### Overview of the surface energy and mean nearest-neighbour distance of films with (110) faces

Using LAMMPS with EAM, I obtained the surface energy and mean nearest-neighbour distance of 12 films with (110) faces, listed in the table below.

\begin{tabular}{lrrrr}
\hline
crystal & crystal structure & film & surface energy (J/m²) & mean nearest-neighbour distance (Å) \\
\hline
Ru(110) & fcc & 12.0 Å & 2.902 & 2.6891 \\
AlCo(110) & CsCl type & 22.2 Å & 2.838 & 2.4117 \\
Co(110) & fcc & 15.0 Å & 2.604 & 2.4630 \\
TaMo2(110) & Fmmm & 3.9 Å & 2.534 & 2.6281 \\
TaW3(110) & Fm-3m & 6.7 Å & 2.415 & 2.7399 \\
Fe2PdPt(110) & Pmmm & 4.3 Å & 2.017 & 2.5213 \\
Fe5Co4Ni(110) & P4/mmm & 7.9 Å & 1.717 & 2.4327 \\
Fe(110) & bcc & 9.9 Å & 1.651 & 2.4705 \\
Fe3Co(110) & Fm-3m & 4.0 Å & 1.611 & 2.4245 \\
CuPd(110) & CsCl type & 10.7 Å & 1.554 & 2.5758 \\
Al2CuAg(110) & P4mm & 5.9 Å & 1.127 & 2.6862 \\
Au(110) & fcc & 4.3 Å & 0.963 & 2.6274 \\
\hline
\end{tabular}

The mean nearest-neighbour distance and the surface energy do not appear to be related in any clear way here. Ru(110) has the highest surface energy in the table, at 2.902 J/m², while the lowest surface energy, 0.963 J/m², belongs to Au(110).